### Poisson's ratio, bulk modulus and maximum zone-centre phonon frequency without LO shift in a set of crystals of space group I4/mmm

The table below lists the Poisson's ratio, bulk modulus and maximum zone-centre phonon frequency without LO shift of 7 crystals of space group I4/mmm, as calculated with GFN1-xTB in tblite 0.8.0.

| crystal | Poisson's ratio | bulk modulus (GPa) | max. phonon at Γ, no LO shift (cm⁻¹) |
|---|---|---|---|
| Cu3AuCl4 | 0.41 | 79.2 | 253.2 |
| Ge | 0.32 | 65.2 | 230.9 |
| C | 0.16 | 493.1 | 1352.7 |
| Cu5Cl4F | 0.45 | 70.9 | 286.3 |
| Nb7V | 0.35 | 122.3 | 208.8 |
| ZnPb4Se5 | 0.33 | 75.6 | 169.3 |
| CdPb4Se5 | 0.32 | 75.2 | 171.1 |

The maximum zone-centre phonon frequency without LO shift is highest for C, at 1352.7 cm⁻¹, and lowest for ZnPb4Se5, at 169.3 cm⁻¹. The bulk modulus does not follow the maximum zone-centre phonon frequency without LO shift in any evident way here.